Crystals that contain oxygen: bulk modulus, shear modulus and mean nearest-neighbour distance

This table covers bulk modulus, shear modulus and mean nearest-neighbour distance for 7 crystals that contain oxygen. The numbers come from calculations. They were run in VASP 6.6.1 with rVV10.

```
crystal                    bulk modulus (GPa)  shear modulus (GPa)  mean nearest-neighbour distance (Å)
HfPbO3 (cubic perovskite)                 168                   88                               2.2543
SnPbO3 (cubic perovskite)                 150                   82                               2.2389
SnO2 (I4_1/amd)                           141                   45                               2.0920
NiH2O2 (P-3m1)                             67                   40                               1.2009
FeH2O2 (P-3m1)                             56                   31                               1.2125
GeSnO2 (P4mm)                              43                   20                               2.1643
SnO (Pmn2_1)                               21                   12                               2.1715
```

The order by bulk modulus and the order by shear modulus match exactly. Among these crystals, HfPbO3 has the highest bulk modulus. SnO has the lowest one.